**Crystals that contain copper compared by density and mean nearest-neighbour distance**

This table collects 13 crystals that contain copper together with their density and mean nearest-neighbour distance. The values come from calculations with SevenNet-l3i5, run in SevenNet 0.13.0. One column is different from the rest: the mean atomic mass follows from the formula and is not a calculated result.

| crystal | structure | density (g/cm³) | mean nearest-neighbour distance (Å) | mean atomic mass (u) |
|---|---|---|---|---|
| Cu4NF | P-43m | 6.16 | 1.814 | 47.9 |
| KCu7O4 | C2/m | 5.13 | 1.914 | 45.7 |
| Al2CuHgO4 | P-6m2 | 6.83 | 1.960 | 47.8 |
| Cu2Se | Cmcm | 6.18 | 2.346 | 68.7 |
| NiCu2 | I4/mmm | 9.00 | 2.516 | 61.9 |
| Mg3Cu8Pd | P-4m2 | 6.82 | 2.571 | 57.3 |
| Cu3Pt | Pmmm | 12.46 | 2.575 | 96.4 |
| Co3CuAg2Ir6 | Pm | 16.12 | 2.583 | 134.1 |
| MgCuAs | P4/nmm | 5.36 | 2.605 | 54.3 |
| AlNi2Cu3AgSn | Pmm2 | 8.47 | 2.626 | 70.2 |
| BaCu2As2 | I4/mmm | 6.56 | 2.679 | 82.9 |
| Cu2AuSn3 | C2/m | 9.07 | 2.683 | 113.4 |
| Cu3Ag3Sn2 | R3m | 9.15 | 2.747 | 94.0 |

- As a general tendency, the mean nearest-neighbour distance is larger where the mean atomic mass is higher.
- Here is one case that does not fit: the mean atomic mass is 68.7 u for Cu2Se and 54.3 u for MgCuAs, while the mean nearest-neighbour distance is 2.346 Å for Cu2Se and 2.605 Å for MgCuAs, so Cu2Se has the smaller mean nearest-neighbour distance of the two.
- The mean nearest-neighbour distance runs from 1.814 Å for Cu4NF up to 2.747 Å for Cu3Ag3Sn2.